# Results for crystals of two elements: density and volume per atom

This table collects calculated density and volume per atom for 10 crystals of two elements. The calculations used PBE+D3(BJ) and were carried out in ABINIT. No calculation is needed for the mean atomic mass, which is fixed by the formula.

```
crystal,structure,mean atomic mass (u),density (g/cm³),volume per atom (Å³)
CrB2,P6/mmm,25,5.4,7.5
MoS2,P-3m1,53,5.2,16.9
BiO,R3m,112,8.8,21.2
PtSn,NiAs type,157,12.9,20.2
TiSi,Cmmm,38,4.5,13.9
SnSe2,CdI2 type,92,5.9,25.9
CdSe,wurtzite,96,5.6,28.6
HfB2,P6/mmm,67,11.4,9.7
NbTe,WC type,110,8.7,21.1
TiB2,P6/mmm,23,4.6,8.3
```

Crystals with a higher mean atomic mass tend to have a larger volume per atom as well, though not without exception. One exception is PtSn compared with SnSe2. Its mean atomic mass of 157 u exceeds the 92 u of SnSe2, while its volume per atom of 20.2 Å³ is smaller than the 25.9 Å³ of SnSe2. The tendency also fails for BiO relative to CdSe. The mean atomic mass of BiO is higher (112 u compared with 96 u), whereas its volume per atom is smaller, with 21.2 Å³ compared with 28.6 Å³. The 3 crystals that contain boron have a mean volume per atom of 8.5 Å³, against 21.1 Å³ for the others. Across the table, CdSe is at the top end of the volume per atom range with 28.6 Å³, and CrB2 is at the bottom end with 7.5 Å³.